Elastic constant C44, bulk modulus and shear modulus for crystals of space group P3m1

The table lists 13 crystals of space group P3m1. For each, it gives the elastic constant C44, bulk modulus and shear modulus. The values were calculated with PBEsol in the unnamed plane-wave code.

| crystal | C44 (GPa) | bulk modulus (GPa) | shear modulus (GPa) |
|---|---|---|---|
| TiZnN2 | 46 | 214 | 58.0 |
| Ti2Si3C5 | 56 | 197 | 89.9 |
| Al2GaBiAs2 | 27 | 58 | 30.1 |
| ZnCdHgSe3 | 15 | 54 | 17.1 |
| CaZnO2 | 20 | 100 | 23.3 |
| Zr2TaSiC4 | 28 | 170 | 50.6 |
| HfMo2SiC4 | 46 | 204 | 51.4 |
| Ta2Nb3MoC6 | 263 | 334 | 221.9 |
| Hf2NbC2N | 214 | 276 | 192.3 |
| GaInSb2 | 19 | 46 | 23.3 |
| TiSi5C6 | 27 | 211 | 85.5 |
| Zn2Hg2TeS3 | 14 | 58 | 17.3 |
| TaSi3C4 | 68 | 215 | 117.9 |

We saw a tendency in the table. Where the bulk modulus was higher, the shear modulus was mostly higher too. TiZnN2 went against this. Its bulk modulus was higher than that of Ti2Si3C5 (214 GPa against 197 GPa). Yet its shear modulus was lower: 58.0 GPa against 89.9 GPa. The bulk modulus ranged from 46 GPa for GaInSb2 to 334 GPa for Ta2Nb3MoC6.